## Films that contain indium compared by surface energy, minimum direct gap and ionisation energy

What follows is a table of 11 films that contain indium. For each, the surface energy, minimum direct gap and ionisation energy come from calculations with r2SCAN, carried out in GPAW.

```
crystal          crystal structure    film  surface energy (J/m²)  minimum direct gap (eV)  ionisation energy (eV)
InAlN2(11-20)                 P3m1   8.3 Å                   1.51                     1.11                    5.38
Al2In2BP5(010)                  Cm   5.8 Å                   0.84                     0.66                    5.51
AlIn2AsP2(010)                  Cm  10.3 Å                   0.74                     1.71                    5.47
AlInAs2(11-20)                 R3m   6.3 Å                   0.72                     0.84                    5.42
Ga2InAs3(010)                 Imm2  12.5 Å                   0.68                     1.15                    5.17
Al2InSb3(11-20)               P3m1   6.7 Å                   0.59                     0.64                    5.07
GaInAs2(11-20)                P3m1   8.3 Å                   0.50                     1.57                    5.37
InAs(001)                     Pa-3  11.1 Å                   0.46                     0.61                    5.01
InSb(110)              zinc blende   9.2 Å                   0.44                     1.09                    4.80
KInS2(11-20)                  R-3m   5.9 Å                   0.44                     2.18                    4.76
InBP2(11-20)                   R3m   5.4 Å                   0.23                     0.46                    4.30
```

The highest ionisation energy belongs to Al2In2BP5(010) (5.51 eV), while InBP2(11-20) has the lowest (4.30 eV). The surface energy and the ionisation energy are broadly linked, in that crystals with a higher surface energy mostly show a higher ionisation energy. The tendency does not hold everywhere. Compared with AlIn2AsP2(010), InAlN2(11-20) has a higher surface energy (1.51 J/m² against 0.74 J/m²) but a lower ionisation energy (5.38 eV against 5.47 eV). The 5 crystals that contain aluminium have a mean ionisation energy of 5.37 eV, while the rest average 4.90 eV.